I ran PBE calculations in VASP 6.6.1 for 8 crystals of space group I4/mcm, and the table below gives the volume per atom and density that came out of them. The column with the mean atomic mass needs no calculation, as it is fixed by the formula.

\begin{tabular}{lrrr}
\hline
crystal & volume per atom (Å³) & density (g/cm³) & mean atomic mass (u) \\
\hline
CsIr2 & 24.5 & 11.7 & 172.45 \\
Sb2O & 20.1 & 7.1 & 86.51 \\
Ga2O & 14.8 & 5.8 & 51.81 \\
NbAl2 & 19.4 & 4.2 & 48.96 \\
Be2Pd & 11.9 & 5.8 & 41.48 \\
P & 20.7 & 2.5 & 30.97 \\
SiP2 & 15.1 & 3.3 & 30.01 \\
AlN & 11.1 & 3.1 & 20.49 \\
\hline
\end{tabular}

The mean atomic mass follows the density fairly well, in the sense that crystals whose density is higher mostly have a higher mean atomic mass too. Not every pair fits, though. Be2Pd has a density of 5.8 g/cm³ and NbAl2 one of 4.2 g/cm³, so Be2Pd is the one with the higher density, and still its mean atomic mass of 41.48 u is lower than the 48.96 u of NbAl2.

The lower density of NbAl2 compared with Be2Pd, despite its heavier atoms, comes down to volume. Each atom takes up 19.4 Å³, against 11.9 Å³ for Be2Pd, and since density is mean atomic mass over volume per atom, that is the whole explanation. CsIr2 comes out with the highest density in the table (11.7 g/cm³), and P with the lowest density (2.5 g/cm³).

With PBE, volumes usually come out slightly larger than measured, which makes the densities slightly too low.